## Calculated in-plane Young's modulus, minimum direct gap and mean nearest-neighbour distance for sheets that contain gallium

For each of 6 sheets that contain gallium, the in-plane Young's modulus, minimum direct gap and mean nearest-neighbour distance were calculated with PBEsol+D3, using SIESTA 5.4.2, and are entered in the table.

| crystal | in-plane Young's modulus (N/m) | minimum direct gap (eV) | mean nearest-neighbour distance (Å) |
|---|---|---|---|
| GaInTe2 | 50.23 | 1.47 | 2.679 |
| GaInSe2 | 58.72 | 1.76 | 2.565 |
| GaTe | 60.82 | 2.01 | 2.550 |
| GaSe | 71.93 | 2.33 | 2.448 |
| GaInS2 | 66.38 | 2.34 | 2.439 |
| GaS | 83.15 | 3.04 | 2.340 |

The order by minimum direct gap is the exact reverse of the order by mean nearest-neighbour distance for every entry.